The table holds the work function and maximum atomic spin moment of 19 films with (110) faces that contain nickel. All values are my own calculations with PBE, run in the unnamed plane-wave code.

```json
[
  {"crystal": "Ni3Pt(110)", "crystal structure": "C2/m", "film": "8.8 Å", "work function (eV)": 5.06, "max. spin moment of an atom (μB)": 0.84},
  {"crystal": "Fe5Ni4Pt(110)", "crystal structure": "Pmmm", "film": "8.4 Å", "work function (eV)": 4.91, "max. spin moment of an atom (μB)": 2.96},
  {"crystal": "Fe3CoNi2(110)", "crystal structure": "Pmmm", "film": "6.2 Å", "work function (eV)": 4.85, "max. spin moment of an atom (μB)": 2.79},
  {"crystal": "FeCoNi2Si4(110)", "crystal structure": "–", "film": "9 Å, Fe at the surface", "work function (eV)": 4.82, "max. spin moment of an atom (μB)": 1.36},
  {"crystal": "Al6Co5Ni5Cu4(110)", "crystal structure": "–", "film": "10 Å, Cu at the surface", "work function (eV)": 4.80, "max. spin moment of an atom (μB)": 1.22},
  {"crystal": "Al2CoNi(110)", "crystal structure": "P4/mmm", "film": "6.1 Å", "work function (eV)": 4.78, "max. spin moment of an atom (μB)": 0.31},
  {"crystal": "Fe2NiRu(110)", "crystal structure": "P4/mmm", "film": "8.4 Å", "work function (eV)": 4.77, "max. spin moment of an atom (μB)": 2.92},
  {"crystal": "NiMoSi(110)", "crystal structure": "–", "film": "10 Å, Mo at the surface", "work function (eV)": 4.76, "max. spin moment of an atom (μB)": 0.73},
  {"crystal": "Mn4Al6Co5Ni5(110)", "crystal structure": "–", "film": "10 Å, Mn at the surface", "work function (eV)": 4.75, "max. spin moment of an atom (μB)": 3.36},
  {"crystal": "MnCo2Ni(110)", "crystal structure": "Pmm2", "film": "6.1 Å", "work function (eV)": 4.73, "max. spin moment of an atom (μB)": 3.51},
  {"crystal": "MnAlNiSi(110)", "crystal structure": "F-43m", "film": "4.0 Å", "work function (eV)": 4.60, "max. spin moment of an atom (μB)": 3.02},
  {"crystal": "FeNi(110)", "crystal structure": "P4/mmm", "film": "3.5 Å", "work function (eV)": 4.59, "max. spin moment of an atom (μB)": 2.90},
  {"crystal": "MnFeCoNi(110)", "crystal structure": "P4mm", "film": "4.1 Å", "work function (eV)": 4.59, "max. spin moment of an atom (μB)": 3.51},
  {"crystal": "Al3CoNiPt(110)", "crystal structure": "C2/m", "film": "4.9 Å", "work function (eV)": 4.59, "max. spin moment of an atom (μB)": 0.00},
  {"crystal": "TiZn2Ni2Au(110)", "crystal structure": "P4mm", "film": "8.4 Å", "work function (eV)": 4.52, "max. spin moment of an atom (μB)": 0.15},
  {"crystal": "Co2Ni(110)", "crystal structure": "–", "film": "8 Å, Ni at the surface", "work function (eV)": 4.46, "max. spin moment of an atom (μB)": 1.74},
  {"crystal": "MnFeNi(110)", "crystal structure": "I4mm", "film": "3.5 Å", "work function (eV)": 4.39, "max. spin moment of an atom (μB)": 3.60},
  {"crystal": "Al5CoNi4(110)", "crystal structure": "P4/m", "film": "18.3 Å", "work function (eV)": 4.26, "max. spin moment of an atom (μB)": 0.30},
  {"crystal": "Fe4Ni(110)", "crystal structure": "I4/m", "film": "4.5 Å", "work function (eV)": 4.04, "max. spin moment of an atom (μB)": 2.89}
]
```

The work function ranges from 4.04 eV for Fe4Ni(110) to 5.06 eV for Ni3Pt(110). I see no clear relation between the work function and the maximum atomic spin moment in this table. The work function hardly differs between Al2CoNi(110) (4.78 eV) and Fe2NiRu(110) (4.77 eV), while the maximum atomic spin moment does, 0.31 μB against 2.92 μB. For the 3 entries that contain platinum, the mean work function comes to 4.85 eV, compared with 4.61 eV for all others.